**Computed mean nearest-neighbour distance and Young's modulus of crystals that contain tin**

Using UPET with PET-OMat-S, we calculated the mean nearest-neighbour distance and Young's modulus of 12 crystals that contain tin, and the results are collected in the table. Unlike the other columns, the mean atomic mass comes directly from the formula, not from calculation. Some of these crystals exist only on paper. Calculations of this kind cannot show whether all of them can be made.

| crystal | mean nearest-neighbour distance (Å) | mean atomic mass (u) | Young's modulus (GPa) |
|---|---|---|---|
| Ge2Sn3C9 (R3m) | 1.822 | 43.5 | 109 |
| FeCuSn2O6 (R3) | 2.043 | 45.3 | 155 |
| Mg3Sn (Cmmm) | 3.095 | 47.9 | 61 |
| Ba2TiSnO6 (Amm2) | 2.146 | 53.7 | 187 |
| WSnO5 (Cc) | 1.913 | 54.6 | 139 |
| SiSn (Pmma) | 2.540 | 73.4 | 75 |
| SnS (rock salt) | 2.924 | 75.4 | 63 |
| Ni3Ag3Sn2 (P-4m2) | 2.701 | 92.1 | 65 |
| NiPdSn2 (P2_1/m) | 2.611 | 100.6 | 75 |
| CuAg3Pd2Sn2 (Pm) | 2.806 | 104.7 | 56 |
| SiSn11 (Cm) | 2.796 | 111.2 | 51 |
| Cd3Pt3SnSb (Pm) | 2.732 | 145.4 | 52 |

Mean nearest-neighbour distance and Young's modulus tend to move in opposite directions here: where the mean nearest-neighbour distance is larger, the Young's modulus is usually lower. For Mg3Sn (mean nearest-neighbour distance 3.095 Å, Young's modulus 61 GPa) and SiSn11 (mean nearest-neighbour distance 2.796 Å, Young's modulus 51 GPa), the tendency fails: the larger mean nearest-neighbour distance belongs to Mg3Sn, yet its Young's modulus is higher. Ba2TiSnO6 is another exception: its mean nearest-neighbour distance is larger than that of Ge2Sn3C9 (2.146 Å vs. 1.822 Å), yet its Young's modulus is higher (187 GPa vs. 109 GPa). Values of Young's modulus range from 51 GPa for SiSn11 up to 187 GPa for Ba2TiSnO6. The 3 crystals that contain oxygen have a mean Young's modulus of 160 GPa, the others one of 67 GPa.